## Calculated formation energy and mean nearest-neighbour distance for crystals that contain hafnium

Calculated with r2SCAN in VASP: formation energy and mean nearest-neighbour distance of 16 crystals that contain hafnium.

| crystal | formation energy (eV/atom) | mean nearest-neighbour distance (Å) |
|---|---|---|
| HfTi5Sn4 (P4/m) | -0.29 | 2.77 |
| HfTi6TaSi8 (Pmm2) | -0.47 | 2.62 |
| ZrHfTi2Si8 (Amm2) | -0.57 | 2.52 |
| Hf2Ti5IrSi8 (Pm) | -0.71 | 2.50 |
| Hf2AlRu3 (P-3m1) | -0.88 | 2.66 |
| HfTa2CN2 (P3m1) | -1.18 | 2.21 |
| HfNbAlN3 (P-3m1) | -1.45 | 2.13 |
| HfTi2MoN4 (P4mm) | -1.53 | 2.11 |
| ZrHf2CN2 (I4mm) | -1.76 | 2.27 |
| Zr3HfCN3 (R3m) | -1.79 | 2.28 |
| HfTi4VN6 (P3m1) | -1.82 | 2.12 |
| HfSi2GeO8 (I-4m2) | -2.75 | 1.69 |
| Hf2SiSnO8 (Imm2) | -3.05 | 1.91 |
| HfTa2VO8 (C222) | -3.16 | 2.00 |
| BaHf2PbO6 (P4/mmm) | -3.29 | 2.24 |
| BaCaHf2O6 (P4/mmm) | -3.67 | 2.21 |

Crystals with a larger mean nearest-neighbour distance mostly have a higher formation energy as well. The tendency does not always hold. For BaHf2PbO6, the mean nearest-neighbour distance is larger than for HfTi2MoN4 (2.24 Å against 2.11 Å), and still its formation energy is lower (-3.29 eV/atom against -1.53 eV/atom). 2.77 Å for HfTi5Sn4 is the largest mean nearest-neighbour distance listed. The smallest is 1.69 Å, for HfSi2GeO8. With mean nearest-neighbour distance values of 2.28 Å and 2.24 Å, Zr3HfCN3 and BaHf2PbO6 are almost alike. In formation energy they are not: -1.79 eV/atom against -3.29 eV/atom. Not all of these crystals need be possible to make, and such calculations do not settle it. Some exist only on paper.